## Point defects in crystals that contain oxygen and their distance to the site's neighbours and change in volume per atom

The table below holds 15 point defects in crystals that contain oxygen. Its columns give the distance to the site's neighbours and change in volume per atom. The values come from calculations with MACE-MPA-0 in MACE 0.3.16.

| crystal | crystal structure | defect | mean distance to neighbours (Å) | change in volume (%) |
|---|---|---|---|---|
| Sr2RuO4 | I4/mmm | Bi-doped, cell of 35 atoms | 2.2495 | 6.39 |
| GeNi2O4 | spinel | Br-doped, cell of 28 atoms | 2.2679 | 6.18 |
| ZnAl2O4 | spinel | P-doped, cell of 28 atoms | 2.2290 | 4.73 |
| Mg3Zn2O5 | R-3m | Sb-doped, cell of 40 atoms | 2.2822 | 4.56 |
| Ba2ZrPbO6 | P4/mmm | As-doped, cell of 40 atoms | 2.4408 | 4.30 |
| BaZnSO | Cmcm | 25% In | 2.1230 | 3.66 |
| ScTaSi2O8 | I-4m2 | Sb-doped, cell of 36 atoms | 1.8831 | 3.34 |
| ZrHfO4 | I-4m2 | 25% F | 2.1571 | 2.96 |
| Al3InO6 | R3 | 16.7% N | 1.9945 | 2.34 |
| KAlSiO4 | P31c | Ga-doped, cell of 42 atoms | 1.8385 | 2.34 |
| Tl2CO | P3m1 | F-doped, cell of 36 atoms | 2.5221 | 1.20 |
| AlGaO3 | R32 | 25% Ge | 1.9786 | 0.94 |
| AlIn3O6 | R3 | Cd-doped, cell of 40 atoms | 2.3488 | 0.48 |
| Ba2LaNbO6 | C2/m | Sr-doped, cell of 40 atoms | 2.4553 | 0.01 |
| MgSiO3 | C2/m | Al-doped, cell of 30 atoms | 1.9818 | -2.22 |

The largest change in volume per atom in the table is that of Bi-doped Sr2RuO4. The smallest is that of Al-doped MgSiO3. Compare the change in volume per atom with the distance to the site's neighbours. No clear pattern connects the two in this table.